### Densities of states near the Fermi level of crystals that contain germanium

The following table collects densities of states near the Fermi level for 9 crystals that contain germanium. These are calculated values, obtained with r2SCAN+SOC using VASP. Before these calculations, the structures had been relaxed with another method, r2SCAN. We should keep in mind that the mean atomic mass is taken from the formula. It is not a calculated result.

| crystal | DOS within 0.2 eV of the Fermi level (states/eV per atom) | mean atomic mass (u) |
|---|---|---|
| WSiGe (I4mm) | 0.1 | 95 |
| Si3Ge5C2 (Cm) | 0.1 | 47 |
| HfGe (Cmcm) | 0.3 | 126 |
| Ti2GeC (P6_3/mmc) | 0.4 | 45 |
| Ti3AlGe (Pm-3m) | 0.9 | 49 |
| Ge3C (P-4m2) | 0.1 | 57 |
| IrGe (Pnma) | 0.5 | 132 |
| Ge7C (Amm2) | 0.1 | 65 |
| Mn3Ge (Cu3Au type) | 0.6 | 59 |

The mean atomic mass and the density of states near the Fermi level seem to vary independently of each other in this table.